Below are the effective electron mass and minimum direct gap of 8 crystals that contain zirconium. The values are results of rev-vdW-DF2 calculations carried out with CP2K 2026.2. Unlike the other columns, the mean atomic mass is not calculated but taken from the formula.

```
crystal,structure,mean atomic mass (u),electron mass (mₑ),minimum direct gap (eV)
ZrSiC2,R3m,35.83,0.478,0.971
Zr3Hf2Se3S7,P3m1,72.80,0.599,0.976
ZrWO5,Pm,50.72,0.644,1.077
ZrSn2S6,P-3m1,57.89,0.579,1.414
ZrTi3O8,P-4m2,30.23,0.647,2.159
LaZrNO2,I2_12_12_1,55.23,0.596,2.485
Zr3HfO8,Amm2,48.35,0.838,4.181
ZrHfO4,P-4m2,55.62,0.878,4.342
```

The largest effective electron mass in the table is that of ZrHfO4, 0.878 mₑ, and the smallest is that of ZrSiC2, 0.478 mₑ. For most crystals in the table, a larger minimum direct gap corresponds to a larger effective electron mass. The trend is broken by ZrSn2S6 and Zr3Hf2Se3S7. With 1.414 eV, ZrSn2S6 has a larger minimum direct gap than Zr3Hf2Se3S7 with 0.976 eV, but the effective electron mass of ZrSn2S6 (0.579 mₑ) is smaller than that of Zr3Hf2Se3S7 (0.599 mₑ). The same kind of exception occurs for LaZrNO2 and ZrWO5. Although LaZrNO2 has the larger minimum direct gap of the two (2.485 eV against 1.077 eV), its effective electron mass is smaller: 0.596 mₑ against 0.644 mₑ. Separating the 3 crystals that contain hafnium from the others gives mean effective electron masses of 0.772 mₑ and 0.589 mₑ, respectively.